For 10 crystals of space group P4/mmm, we calculated linear thermal expansion coefficient at 300 K, formation energy and Grüneisen parameter with PET-OMAD-S in UPET. The results are in the table.

| crystal | linear thermal expansion at 300 K (×10⁻⁶/K) | formation energy (eV/atom) | Grüneisen parameter at 300 K |
|---|---|---|---|
| AgRu3 | 10 | 0.3722 | 2.500 |
| AlAg | 20 | -0.0326 | 2.491 |
| IrRu | 7 | -0.0035 | 2.371 |
| TiVC2 | 9 | -0.7355 | 2.273 |
| Al3Ag | 20 | -0.0360 | 2.264 |
| TaNbC2 | 7 | -0.6614 | 2.122 |
| CaPbSe2 | 19 | -1.2791 | 1.822 |
| NbWSi4 | 8 | -0.5085 | 1.673 |
| K2IBr | 43 | -1.6972 | 1.596 |
| TiTaCN | 4 | -1.2824 | 1.187 |

Across the table, the formation energy ranges from -1.6972 eV/atom for K2IBr to 0.3722 eV/atom for AgRu3. Where the Grüneisen parameter is larger, the formation energy is usually higher too. Not all crystals follow this. TiVC2 has a larger Grüneisen parameter than NbWSi4, 2.273 against 1.673. Its formation energy, -0.7355 eV/atom, is still lower than the -0.5085 eV/atom of NbWSi4. The mean formation energy is 0.1012 eV/atom for the 3 crystals that contain silver and -0.8811 eV/atom for the rest.